**Calculated volume per atom, density and formation energy of crystals of space group Cmmm**

For 11 crystals of space group Cmmm, the volume per atom, density and formation energy are given in the following table. The values were obtained from calculations with PBE in CP2K 2026.2. Unlike the other values, the mean atomic mass is not a calculated result. It is taken from the formula.

\begin{tabular}{lrrrr}
\hline
crystal & volume per atom (Å³) & mean atomic mass (u) & density (g/cm³) & formation energy (eV/atom) \\
\hline
NbWSe4 & 22.797 & 99 & 7.2 & -0.352 \\
Ba2SrHf3O9 & 14.527 & 69 & 7.9 & -3.431 \\
NbWS4 & 19.438 & 67 & 5.8 & -0.707 \\
ReW2S6O3 & 22.551 & 66 & 4.9 & -0.687 \\
Y4TeSeO4 & 18.736 & 63 & 5.5 & -3.015 \\
W2TeS6O3 & 23.288 & 61 & 4.4 & -0.415 \\
W2SeS6O3 & 22.249 & 57 & 4.3 & -0.341 \\
KLiTa2O6 & 12.489 & 50 & 6.7 & -2.699 \\
BaSrZr2O6 & 14.960 & 50 & 5.6 & -3.279 \\
CrW2O9 & 14.433 & 47 & 5.4 & -1.850 \\
TaAlO4 & 10.511 & 45 & 7.2 & -2.917 \\
\hline
\end{tabular}

The smallest volume per atom in this set, 10.511 Å³, belongs to TaAlO4, and the largest volume per atom, 23.288 Å³, belongs to W2TeS6O3. When the crystals are compared in pairs, the one with the larger volume per atom usually also has the higher formation energy. The trend does not hold everywhere. Compared with TaAlO4, Ba2SrHf3O9 has a larger volume per atom (14.527 Å³ against 10.511 Å³), but its formation energy is lower (-3.431 eV/atom against -2.917 eV/atom). Clearly different values of formation energy are obtained for Ba2SrHf3O9 (-3.431 eV/atom) and CrW2O9 (-1.850 eV/atom), even though their volume per atom is nearly the same (14.527 Å³ and 14.433 Å³).